Calculated density of states near the Fermi level and work function for films with (110) faces

Table of density of states near the Fermi level and work function for 8 films with (110) faces. The calculations were done in PySCF 2.15.1 with WC. Before these calculations, all structures had been relaxed with PBE.

| crystal | crystal structure | film | DOS within 0.2 eV of the Fermi level (states/eV per atom) | work function (eV) |
|---|---|---|---|---|
| KPb2(110) | – | 11 Å, Pb at the surface | 1.37 | 4.4 |
| Li2CuGe(110) | F-43m | 8.5 Å | 0.38 | 4.0 |
| TaNb3(110) | Fm-3m | 9.4 Å | 1.37 | 4.9 |
| AlPt(110) | CsCl type | 6.6 Å | 0.39 | 4.8 |
| Nb(110) | bcc | 14.0 Å | 1.42 | 4.9 |
| K(110) | – | 11 Å, K at the surface | 0.88 | 2.4 |
| NbAu(110) | – | 9 Å, Au at the surface | 0.88 | 4.7 |
| CuAu(110) | P4/mmm | 4.0 Å | 0.34 | 5.1 |

Knowing the density of states near the Fermi level here doesn't tell you much about the work function. Nb(110) comes out with the highest density of states near the Fermi level, 1.42 states/eV per atom. The lowest density of states near the Fermi level belongs to CuAu(110), at 0.34 states/eV per atom. On average, the density of states near the Fermi level is 1.22 states/eV per atom for the 3 crystals that contain niobium and 0.67 states/eV per atom for the others.